# Calculated band gap, mean nearest-neighbour distance and density of crystals that contain phosphorus

The table lists the band gap, mean nearest-neighbour distance and density of 12 crystals that contain phosphorus, calculated with r2SCAN in the unnamed code. The mean atomic mass was not calculated but followed directly from the formula of each crystal.

```
crystal	structure	band gap (eV)	mean nearest-neighbour distance (Å)	mean atomic mass (u)	density (g/cm³)
AlIn2Sb2P	P3m1	0.000	2.5983	89	4.909
AlGaIn2P4	P3m1	1.139	2.4297	56	4.060
B6PN5	P31m	4.041	1.6155	14	3.362
Al2GaInBP5	R3m	0.421	2.2737	40	3.400
Ga2AsP	R-3m	0.000	2.5835	61	5.713
GaInAsP	I2_12_12_1	0.985	2.4470	73	5.003
Al2GaP3	Imm2	1.917	2.3681	36	2.929
In3Sb2P	Pmm2	0.000	2.6856	103	5.382
LaPd2P2	I4/mmm	0.000	2.5410	83	7.790
Al5AsP3N	R3m	0.407	2.2343	32	2.793
Ti3Mo3P4C2	P-3m1	0.000	2.3467	48	6.011
CaMgTi2P4	P4/mmm	0.000	2.6040	36	3.281
```

The density ranged from 2.793 g/cm³ for Al5AsP3N to 7.790 g/cm³ for LaPd2P2. In most cases, a higher density was accompanied by a higher mean atomic mass. For Ti3Mo3P4C2 and AlIn2Sb2P, the relation was reversed: Ti3Mo3P4C2 had the higher density (6.011 g/cm³, compared with 4.909 g/cm³), yet its mean atomic mass (48 u) was lower than that of AlIn2Sb2P (89 u). Because density is mean atomic mass over volume per atom, the larger volume per atom of AlIn2Sb2P (29.94 Å³, against 13.34 Å³ for Ti3Mo3P4C2) makes it less dense than Ti3Mo3P4C2 despite its heavier atoms. B6PN5 and Al2GaP3 were also an exception: B6PN5 had the higher density (3.362 g/cm³ against 2.929 g/cm³), yet its mean atomic mass was lower than that of Al2GaP3 (14 u against 36 u). The volume per atom of Al2GaP3 is 20.47 Å³, against 6.83 Å³ for B6PN5. This larger volume makes Al2GaP3 the less dense crystal even though its atoms are heavier. The mean density was 3.618 g/cm³ among the 5 crystals that contain aluminium and 5.220 g/cm³ among those that did not.